## Calculated density and band gap of crystals that contain oxygen

Table entries give the density and band gap for 18 crystals that contain oxygen. These values come from LDA calculations carried out in Quantum ESPRESSO 7.5.

| crystal | density (g/cm³) | band gap (eV) |
|---|---|---|
| LiAlO2 (P4_12_12) | 2.7 | 4.83 |
| HfSiO4 (C2) | 3.4 | 4.76 |
| HfO2 (Pca2_1) | 10.8 | 4.39 |
| ZrHfO4 (I4_1/a) | 8.6 | 4.23 |
| HfO2 (P2_1/c) | 10.5 | 4.03 |
| SiGeO4 (I4_1md) | 5.4 | 3.34 |
| BaLaAlO4 (I4mm) | 6.7 | 2.61 |
| Ba2HfTiO6 (Fm-3m) | 7.6 | 2.49 |
| HfTiPb2O6 (Fm-3m) | 9.7 | 2.39 |
| ZrTiPb2O6 (I4mm) | 8.3 | 2.13 |
| TaAlO4 (Cmmm) | 7.4 | 1.81 |
| Ba2NbGaO6 (P4/mmm) | 6.9 | 0.55 |
| WClO2 (P4/mmm) | 6.2 | 0.00 |
| La2AlFeO6 (P4/mmm) | 7.2 | 0.00 |
| TiVO4 (Cm) | 4.0 | 0.00 |
| V2O5 (I4/mmm) | 2.9 | 0.00 |
| NiHO2 (Cmcm) | 5.1 | 0.00 |
| Ag2O (CdI2 type) | 9.8 | 0.00 |

The density hardly separates HfTiPb2O6 (9.7 g/cm³) from Ag2O (9.8 g/cm³). The band gap does, with 2.39 eV against 0.00 eV. There is no discernible relation between the density and the band gap in these data. Among the 6 entries that contain hafnium, the mean band gap is 3.71 eV. Among the other entries, it is 1.27 eV. Not all of these crystals are necessarily possible to make. Calculations of this kind cannot show this, and some crystals exist only on paper.